# Calculated elastic constant C33, elastic constant C44 and maximum zone-centre phonon frequency without LO shift of crystals of space group P-3m1

Listed here are elastic constant C33, elastic constant C44 and maximum zone-centre phonon frequency without LO shift for 9 crystals of space group P-3m1. The values were obtained from calculations with MACE-MPA-0 in MACE.

| crystal | C33 (GPa) | C44 (GPa) | max. phonon at Γ, no LO shift (cm⁻¹) |
|---|---|---|---|
| Co2RuSi6 | 246.8 | 46.9 | 354.9 |
| Cs2SiPbO4 | 116.5 | 20.1 | 442.0 |
| LuYO3 | 192.3 | 87.3 | 571.6 |
| Zr3CN2 | 454.1 | 174.7 | 547.8 |
| AlInCu2Se4 | 189.6 | 1.5 | 327.9 |
| Nb2SiN3 | 506.7 | 134.9 | 604.4 |
| Hf2TiC2N | 462.9 | 185.5 | 602.7 |
| Mg2CdSb2 | 59.2 | 4.2 | 222.8 |
| Ti3Al2Mo | 267.8 | 58.9 | 334.5 |

At the top of the range in elastic constant C44 stands Hf2TiC2N with 185.5 GPa. At the bottom stands AlInCu2Se4 with 1.5 GPa. Where the elastic constant C44 is higher, the elastic constant C33 is usually higher too. Not all crystals follow this pattern. For Cs2SiPbO4, the elastic constant C44 is 20.1 GPa and thus higher than the 1.5 GPa of AlInCu2Se4, while the elastic constant C33 of Cs2SiPbO4 (116.5 GPa) is lower than that of AlInCu2Se4 (189.6 GPa).